**Crystals that contain carbon: Young's modulus, effective hole mass, bulk modulus and transverse speed of sound**

The table below lists 8 crystals that contain carbon with their Young's modulus, effective hole mass, bulk modulus and transverse speed of sound. All values were calculated with PBEsol in Quantum ESPRESSO 7.5.

| crystal | Young's modulus (GPa) | hole mass (mₑ) | bulk modulus (GPa) | transverse speed of sound (km/s) |
|---|---|---|---|---|
| TiSi2C3 (I-4m2) | 216 | 0.7 | 200 | 4.9 |
| Si3SnC4 (P-43m) | 354 | 0.6 | 197 | 5.7 |
| MgBe7C4 (P-43m) | 349 | 0.3 | 184 | 7.7 |
| Hf2CN4 (P-3m1) | 94 | 1.3 | 177 | 2.0 |
| SiGe5C6 (P31m) | 329 | 0.5 | 172 | 5.1 |
| GeSn5C6 (P31m) | 239 | 0.3 | 143 | 3.8 |
| Ca2MgC3N6 (C2/m) | 63 | 1.0 | 82 | 3.1 |
| BaCO3 (R3m) | 62 | 2.5 | 48 | 2.3 |

On the whole, a larger effective hole mass goes with a lower Young's modulus in this table. Expect some exceptions. The tendency does not hold for Si3SnC4 and GeSn5C6. The effective hole mass of Si3SnC4 is 0.6 mₑ and that of GeSn5C6 is 0.3 mₑ, but the Young's modulus of Si3SnC4 (354 GPa) is higher than that of GeSn5C6 (239 GPa).